**Density, mean nearest-neighbour distance, isotopically pure lattice thermal conductivity at 300 K and formation energy of crystals that contain phosphorus**

For 7 crystals that contain phosphorus, the density, mean nearest-neighbour distance, isotopically pure lattice thermal conductivity at 300 K and formation energy were calculated with PET-MAD-S 1.6 using UPET 0.3.1, and the results are given below.

```json
[
  {"crystal": "Al5As3P2 (R3m)", "density (g/cm³)": 3.19, "mean nearest-neighbour distance (Å)": 2.41, "lattice thermal conductivity at 300 K, single isotopes (W/(m K))": 56.1, "formation energy (eV/atom)": -0.6559},
  {"crystal": "GaIn2P3 (I-4m2)", "density (g/cm³)": 4.56, "mean nearest-neighbour distance (Å)": 2.47, "lattice thermal conductivity at 300 K, single isotopes (W/(m K))": 42.1, "formation energy (eV/atom)": -0.4004},
  {"crystal": "ScAlP2 (P3m1)", "density (g/cm³)": 2.38, "mean nearest-neighbour distance (Å)": 2.42, "lattice thermal conductivity at 300 K, single isotopes (W/(m K))": 13.1, "formation energy (eV/atom)": -0.8815},
  {"crystal": "AlIn2AsP2 (P3m1)", "density (g/cm³)": 4.40, "mean nearest-neighbour distance (Å)": 2.48, "lattice thermal conductivity at 300 K, single isotopes (W/(m K))": 32.7, "formation energy (eV/atom)": -0.4531},
  {"crystal": "GaIn6P7 (R3m)", "density (g/cm³)": 4.64, "mean nearest-neighbour distance (Å)": 2.51, "lattice thermal conductivity at 300 K, single isotopes (W/(m K))": 38.3, "formation energy (eV/atom)": -0.3785},
  {"crystal": "Mg2PN3 (Cmc2_1)", "density (g/cm³)": 3.12, "mean nearest-neighbour distance (Å)": 1.78, "lattice thermal conductivity at 300 K, single isotopes (W/(m K))": 25.2, "formation energy (eV/atom)": -1.1559},
  {"crystal": "Al2GaIn2P5 (R3m)", "density (g/cm³)": 3.75, "mean nearest-neighbour distance (Å)": 2.40, "lattice thermal conductivity at 300 K, single isotopes (W/(m K))": 31.6, "formation energy (eV/atom)": -0.5171}
]
```

The density is highest for GaIn6P7 (4.64 g/cm³) and lowest for ScAlP2 (2.38 g/cm³). A higher formation energy is, as a rule, accompanied by a higher density. Compare ScAlP2 and Mg2PN3: the formation energy is -0.8815 eV/atom for ScAlP2 and -1.1559 eV/atom for Mg2PN3, while the density is 2.38 g/cm³ and 3.12 g/cm³. So the crystal with the higher formation energy here has the lower density. The mean density is 4.34 g/cm³ for the 4 crystals that contain indium and 2.90 g/cm³ for the others.